**On the density, bulk modulus and Poisson's ratio of crystals of space group Cm that contain carbon**

Calculations with PET-OMat-S in UPET were made for 10 crystals of space group Cm that contain carbon, and the density, bulk modulus and Poisson's ratio obtained from them are listed below.

```
crystal,density (g/cm³),bulk modulus (GPa),Poisson's ratio
Si3Ge2Pb3C4,6.88,75,0.3324
Si3Ge3Sn2C2,4.90,86,0.2516
Si4GePb2C5,6.34,130,0.2236
Si2GeC2,4.06,156,0.1939
VSi5SnC5,4.23,165,0.2262
Si4PbC5,5.35,177,0.1704
Nb3CrC2,7.40,208,0.3146
TaNb5CN2,9.09,238,0.3166
Ta2W3MoC6,13.80,336,0.2385
WMo2C3,10.89,355,0.2249
```

Of all the crystals listed, Ta2W3MoC6 had the highest density and Si2GeC2 the lowest. As a tendency, the bulk modulus increased along with the density across the table.

This did not hold for Si3Ge2Pb3C4 and VSi5SnC5. The density of Si3Ge2Pb3C4 was higher (6.88 g/cm³ against 4.23 g/cm³), while its bulk modulus was lower (75 GPa against 165 GPa). Averaged over the 6 crystals that contain silicon, the density came to 5.29 g/cm³, against 10.29 g/cm³ for the remaining crystals.